Using VASP with rSCAN, we calculated the effective electron mass and band gap of 11 crystals that contain phosphorus, and the results are collected in the table. All crystal structures had been relaxed with r2SCAN before these calculations. Mean atomic mass is not a calculated result but follows from the chemical formula.

| crystal | mean atomic mass (u) | electron mass (mₑ) | band gap (eV) |
|---|---|---|---|
| AlPO4 (Pnma) | 20 | 0.466 | 6.51 |
| Ba3AsPS8 (P3m1) | 60 | 0.428 | 1.70 |
| In8As5P3 (Pm) | 87 | 0.027 | 0.34 |
| Ga3SbAsP (Imm2) | 73 | 0.060 | 0.63 |
| Al2Ga2SbP3 (Pm) | 51 | 0.288 | 0.82 |
| B3SbAsP (Imm2) | 43 | 0.333 | 0.67 |
| Al5GaSb2P4 (Cm) | 48 | 0.353 | 0.91 |
| Ga2BAs2P (Imm2) | 55 | 0.301 | 0.59 |
| Al5GaP4N2 (Cm) | 30 | 0.221 | 0.59 |
| InPO4 (Pnma) | 35 | 0.410 | 3.70 |
| In3AsP2 (I-4m2) | 80 | 0.047 | 0.65 |

AlPO4 has the largest band gap in the table, at 6.51 eV, and In8As5P3 the smallest, at 0.34 eV. Crystals with a larger effective electron mass mostly have a larger band gap as well, though not without exceptions. For Ga2BAs2P (effective electron mass 0.301 mₑ, band gap 0.59 eV) and In3AsP2 (effective electron mass 0.047 mₑ, band gap 0.65 eV), the tendency fails: the larger effective electron mass belongs to Ga2BAs2P, yet its band gap is smaller. Of the entries, 6 contain arsenic. Their mean band gap is 0.76 eV, against 2.51 eV for the remainder. Calculations of this kind do not show whether all of these crystals can be made. Some exist only on paper.